# Calculated minimum optical phonon frequency and transverse speed of sound for crystals of space group I4mm

This table holds calculated minimum optical phonon frequency and transverse speed of sound for 18 crystals of space group I4mm. The method is MACE-MPA-0, and the program is MACE 0.3.16.

| crystal | min. optical phonon at Γ (cm⁻¹) | transverse speed of sound (km/s) |
|---|---|---|
| InCu2Au2Sb | 33.93 | 1.337 |
| TiTaNbC3 | 144.53 | 4.795 |
| TiNb2CN2 | 108.66 | 4.459 |
| ZrHfMoN3 | 83.86 | 3.321 |
| Ti3Al2Cu2 | 91.53 | 3.417 |
| WSiGe | 151.05 | 3.702 |
| BaNi2AsP | 49.34 | 2.259 |
| Zr2Ta3C2N3 | 40.72 | 3.129 |
| InCu2Au2Bi | 15.07 | 1.259 |
| TiTaCu2Ag | 72.76 | 1.965 |
| NiCu3Ru | 94.95 | 2.538 |
| NiCuRu | 137.26 | 2.850 |
| TiAlCo | 143.17 | 3.143 |
| In2Ni3Au | 47.83 | 1.361 |
| HfNb2CN2 | 89.42 | 3.673 |
| Ba4BiPO | 31.81 | 1.726 |
| HfNbPb2O6 | 24.96 | 1.945 |
| LaInRh2Sn | 52.43 | 1.241 |

The minimum optical phonon frequency ranges from 15.07 cm⁻¹ for InCu2Au2Bi up to 151.05 cm⁻¹ for WSiGe. Crystals with a higher transverse speed of sound mostly have a higher minimum optical phonon frequency too. HfNbPb2O6 and LaInRh2Sn go against this. HfNbPb2O6 has the higher transverse speed of sound, 1.945 km/s to 1.241 km/s, while its minimum optical phonon frequency of 24.96 cm⁻¹ is lower than the 52.43 cm⁻¹ of LaInRh2Sn. Of the crystals here, 3 contain gold. The minimum optical phonon frequency averages 32.28 cm⁻¹ among them and 87.76 cm⁻¹ among the rest.